The following table collects calculated minimum direct gap, electron affinity and ionisation energy for 11 films that contain antimony. We obtain them with LDA in CP2K. r2SCAN provides the relaxed crystal structures that these calculations start from.

\begin{tabular}{lrrrrr}
\hline
crystal & crystal structure & film & minimum direct gap (eV) & electron affinity (eV) & ionisation energy (eV) \\
\hline
Al2GaInSbAs3(010) & Cm & 4.2 Å & 1.76 & 3.76 & 5.42 \\
CaZrNi2Sb2(11-20) & R3m & 8.7 Å & 0.23 & 3.81 & 4.00 \\
In3SbAs2(100) & I-4m2 & 4.4 Å & 1.02 & 3.94 & 4.97 \\
Ga5Sb2As2P(11-20) & R3m & 8.2 Å & 1.12 & 4.09 & 4.95 \\
Al2GaInSb4(010) & Cm & 8.8 Å & 1.03 & 4.13 & 4.90 \\
Al3Ga2Sb5(11-20) & R3m & 8.7 Å & 1.16 & 4.18 & 4.90 \\
InSb(10-10) & wurtzite & 11.9 Å & 0.49 & 4.22 & 4.71 \\
In5Sb2As3(100) & I-4m2 & 6.7 Å & 0.47 & 4.58 & 4.73 \\
In3SbAsP(010) & Cm & 6.5 Å & 0.83 & 4.64 & 5.06 \\
In5Sb3P2(100) & Imm2 & 6.6 Å & 0.53 & 4.65 & 5.02 \\
RbSbF6(11-20) & R-3 & 15.5 Å & 4.95 & 5.02 & 9.96 \\
\hline
\end{tabular}

The smallest minimum direct gap belongs to CaZrNi2Sb2(11-20) (0.23 eV), the largest minimum direct gap to RbSbF6(11-20) (4.95 eV). In most cases, a crystal with a higher ionisation energy also shows a larger minimum direct gap. In3SbAsP(010) runs against this tendency: its ionisation energy is higher than that of Al3Ga2Sb5(11-20) (5.06 eV against 4.90 eV), yet its minimum direct gap is smaller (0.83 eV against 1.16 eV). Compare In5Sb3P2(100) with Al2GaInSb4(010) as well. Here the higher ionisation energy belongs to In5Sb3P2(100) (5.02 eV, while Al2GaInSb4(010) has 4.90 eV), and still In5Sb3P2(100) shows a smaller minimum direct gap, namely 0.53 eV against 1.03 eV.